I ran PET-OMAD-S calculations in UPET 0.3.1 for 11 crystals with the bcc structure, and the table collects their lattice parameter a and density.

```
crystal,a (Å),density (g/cm³)
Ca,4.311,1.662
Mg,3.552,1.801
Sr,4.674,2.849
Cu,2.832,9.289
Pb,3.911,11.507
Pt,3.121,21.315
Nb,3.274,8.795
Ag,3.221,10.716
Be,2.497,1.922
Ba,4.888,3.922
Bi,3.910,11.613
```

I see no clear relation between density and lattice parameter a in this table. The highest density in the table belongs to Pt (21.315 g/cm³), the lowest to Ca (1.662 g/cm³).